The table lists the effective electron mass and band gap of 7 crystals that contain oxygen, calculated with LDA in SIESTA 5.4.2. All calculations use structures previously relaxed with PBEsol. The column of mean atomic mass is obtained directly from the composition.

| crystal | structure | electron mass (mₑ) | mean atomic mass (u) | band gap (eV) |
|---|---|---|---|---|
| ZrSiO4 | I4_1/a | 3.25 | 30.6 | 4.1 |
| Hf3TiO8 | P-43m | 1.98 | 59.3 | 3.4 |
| YScSi3N4O3 | Cmm2 | 1.16 | 26.8 | 2.4 |
| SrHf2PbO6 | P4/mmm | 0.64 | 74.8 | 3.3 |
| Mg2SnO3 | P-3m1 | 0.49 | 35.9 | 0.6 |
| Na2TaNbO6 | Pm | 0.43 | 41.6 | 2.0 |
| NaTlO | P6_3mc | 0.25 | 81.1 | 0.8 |

The table shows a broad positive relation between band gap and effective electron mass: a larger band gap usually accompanies a larger effective electron mass. A deviation: SrHf2PbO6 has band gap 3.3 eV and effective electron mass 0.64 mₑ, while YScSi3N4O3 has band gap 2.4 eV and effective electron mass 1.16 mₑ. Although the band gap of SrHf2PbO6 is larger, its effective electron mass is smaller. ZrSiO4 has the largest effective electron mass in the table, 3.25 mₑ. The smallest is that of NaTlO, 0.25 mₑ.

The band gaps obtained with LDA are as a rule smaller than measured band gaps.